**Comparing mean nearest-neighbour distance and band gap in sheets that contain tellurium**

Let me start with what is in the table: 17 sheets that contain tellurium and their mean nearest-neighbour distance and band gap, each value from a VASP calculation with rSCAN.

```
crystal,mean nearest-neighbour distance (Å),band gap (eV)
BiAs3Te3Se3,2.6770,0.635
PtTe2,2.6918,0.838
WTe2,2.7280,1.117
Sc3BiTe3Se3,2.7519,1.381
In3BiTe3Se3,2.7775,0.438
GaSbTe2Se,2.8206,0.000
InSbTe2S,2.8515,0.748
SbAsTe2Se,2.8631,0.711
InBiTe2S,2.8790,0.820
BiSb3Te3Se3,2.8945,0.716
InSbTe2Se,2.9043,0.449
ZrTe2,2.9324,0.750
InBiTe2Se,2.9636,0.977
MnBiSbTe4,2.9773,0.866
GeBi2Te3Se,2.9892,0.275
CdBiSbTe4,3.0309,0.821
BiSbTe3,3.0680,0.957
```

If we look down the mean nearest-neighbour distance column, BiSbTe3 has the largest mean nearest-neighbour distance, 3.0680 Å, while BiAs3Te3Se3 has the smallest mean nearest-neighbour distance, 2.6770 Å. Here the band gap doesn't say much about the mean nearest-neighbour distance, and the two don't line up in any clear way.